**Results for point defects in crystals that contain silicon: density of states near the Fermi level and substitution energy**

This entry records the density of states near the Fermi level and substitution energy of 10 point defects in crystals that contain silicon. The values came from PBE calculations run in VASP.

| crystal | crystal structure | defect | DOS within 0.4 eV of the Fermi level (states/eV per atom) | substitution energy (eV) |
|---|---|---|---|---|
| Si6GeC | P3m1 | Al-doped, cell of 32 atoms | 0.1 | 0.57 |
| SiC | Pmm2 | N-doped, +2.4% biaxial strain in the (010) plane, cell of 32 atoms | 0.2 | 1.80 |
| Si2Ge3Sn | P3m1 | Ta-doped, cell of 24 atoms | 0.2 | 2.13 |
| Si4GeSnC4 | P3m1 | N-doped, cell of 30 atoms | 0.2 | 0.28 |
| TaSi5C6 | P3m1 | P-doped, cell of 48 atoms | 0.2 | 1.50 |
| WMo3Si4Ge4 | P4mm | As-doped, cell of 24 atoms | 0.2 | 0.80 |
| NiSi2 | fluorite | Ru-doped, cell of 24 atoms | 0.3 | -0.17 |
| PdPtSi2 | Pmn2_1 | Ni-doped, cell of 32 atoms | 0.3 | 0.17 |
| NiSi | Pnma | Al-doped, cell of 32 atoms | 0.3 | -0.12 |
| TiCoNiSi6 | P3m1 | Fe-doped, cell of 36 atoms | 0.3 | 0.39 |

A higher density of states near the Fermi level tended to go with a lower substitution energy in this table. Against this tendency, the substitution energy of N-doped SiC (1.80 eV) was higher than that of Al-doped Si6GeC (0.57 eV), even though N-doped SiC had the higher density of states near the Fermi level (0.2 states/eV per atom against 0.1 states/eV per atom). The mean substitution energy was 0.03 eV among the 3 crystals that contain nickel and 1.04 eV among the rest.

The defect energies were calculated for neutral defects, with atoms exchanged with the pure elements.